Here you find 17 crystals that contain indium, each with its volume per atom, maximum zone-centre phonon frequency without LO shift and formation energy. These numbers come from PET-OMat-S calculations run in UPET.

| crystal | structure | volume per atom (Å³) | max. phonon at Γ, no LO shift (cm⁻¹) | formation energy (eV/atom) |
|---|---|---|---|---|
| In2Pb | antifluorite | 34.24 | 78.7 | 0.0858 |
| AlIn4Sb5 | Cm | 35.16 | 280.7 | -0.1137 |
| EuAl2In2 | Imm2 | 24.99 | 310.7 | -0.2382 |
| InPdSn | Amm2 | 22.04 | 137.0 | -0.3282 |
| In4SbAsP2 | Pmm2 | 29.60 | 287.3 | -0.1737 |
| Ga4In3P7 | R3m | 23.23 | 361.2 | -0.3069 |
| Y3In4N7 | C2/m | 13.76 | 541.6 | -0.6307 |
| InBAsP | Pmn2_1 | 19.30 | 655.1 | 0.0068 |
| YIn5N6 | C2/m | 13.35 | 537.9 | -0.0935 |
| LaInAs | I4_1md | 28.51 | 172.0 | -0.7312 |
| In2AuBi | F-43m | 26.24 | 83.6 | 0.0451 |
| Sc2AlIn2N5 | I4mm | 11.68 | 739.6 | -0.8320 |
| In2NiSn | Heusler | 21.97 | 108.0 | 0.2969 |
| Al3InN4 | P-43m | 11.84 | 676.5 | -1.0158 |
| GaIn3Te2Se2 | F222 | 30.47 | 204.6 | -0.3336 |
| GaIn3SbP3 | Pmm2 | 27.08 | 315.6 | -0.1860 |
| AlInCo4B4 | Cmmm | 9.73 | 929.9 | -0.1980 |

Looking at the volume per atom column, the values range from 9.73 Å³ for AlInCo4B4 up to 35.16 Å³ for AlIn4Sb5. In most cases, the crystal with the larger volume per atom has the lower maximum zone-centre phonon frequency without LO shift.

AlIn4Sb5 and In2AuBi go against this tendency. With a volume per atom of 35.16 Å³, AlIn4Sb5 is above In2AuBi (26.24 Å³), while the maximum zone-centre phonon frequency without LO shift of AlIn4Sb5, 280.7 cm⁻¹, is higher than that of In2AuBi, 83.6 cm⁻¹. If you take only the 4 crystals that contain nitrogen, the mean volume per atom is 12.66 Å³, compared with 25.58 Å³ for the rest. Bear in mind that some of these crystals exist only on paper, and calculations like these don't show which ones can be made.